### Calculated mean nearest-neighbour distance, minimum direct gap and density for crystals that contain hafnium

The table lists the mean nearest-neighbour distance, minimum direct gap and density of 13 crystals that contain hafnium, calculated with HSE06 in the unnamed plane-wave code.

<table>
<tr><th>crystal</th><th>structure</th><th>mean nearest-neighbour distance (Å)</th><th>minimum direct gap (eV)</th><th>density (g/cm³)</th></tr>
<tr><td>MgHfF6</td><td>R-3</td><td>1.989</td><td>9.7</td><td>4.1</td></tr>
<tr><td>HfTiO4</td><td>Pmc2_1</td><td>1.892</td><td>4.6</td><td>4.4</td></tr>
<tr><td>Ba3Zr2HfO9</td><td>P-3m1</td><td>2.265</td><td>5.1</td><td>6.9</td></tr>
<tr><td>HfTiZn2O6</td><td>R3</td><td>1.957</td><td>5.0</td><td>6.9</td></tr>
<tr><td>Ba3HfTi2O9</td><td>P-3m1</td><td>2.156</td><td>3.8</td><td>7.0</td></tr>
<tr><td>La2MgHfO6</td><td>R-3</td><td>2.128</td><td>6.4</td><td>7.3</td></tr>
<tr><td>ScHfTaO6</td><td>P4_2nm</td><td>2.010</td><td>5.2</td><td>7.7</td></tr>
<tr><td>Hf2SiSnO8</td><td>Immm</td><td>1.903</td><td>3.8</td><td>7.8</td></tr>
<tr><td>CaHfN2</td><td>I4_1/amd</td><td>2.218</td><td>1.1</td><td>8.0</td></tr>
<tr><td>HfSe2</td><td>Pca2_1</td><td>2.647</td><td>1.9</td><td>8.1</td></tr>
<tr><td>Hf2GeN4</td><td>I-42d</td><td>1.915</td><td>2.7</td><td>9.1</td></tr>
<tr><td>HfZnN2</td><td>P3m1</td><td>2.034</td><td>3.7</td><td>9.3</td></tr>
<tr><td>HfCdN2</td><td>P3m1</td><td>2.178</td><td>2.2</td><td>9.7</td></tr>
</table>

- The density ranges from 4.1 g/cm³ for MgHfF6 to 9.7 g/cm³ for HfCdN2.
- Crystals with a higher density tend to have a smaller minimum direct gap.
- La2MgHfO6 and HfTiO4 run against this tendency. Although the density of La2MgHfO6 is higher, 7.3 g/cm³ as against 4.4 g/cm³, its minimum direct gap (6.4 eV) is larger than that of HfTiO4 (4.6 eV).
- Of the crystals in the table, 4 contain nitrogen. Their mean density is 9.0 g/cm³, against 6.7 g/cm³ for the remaining crystals.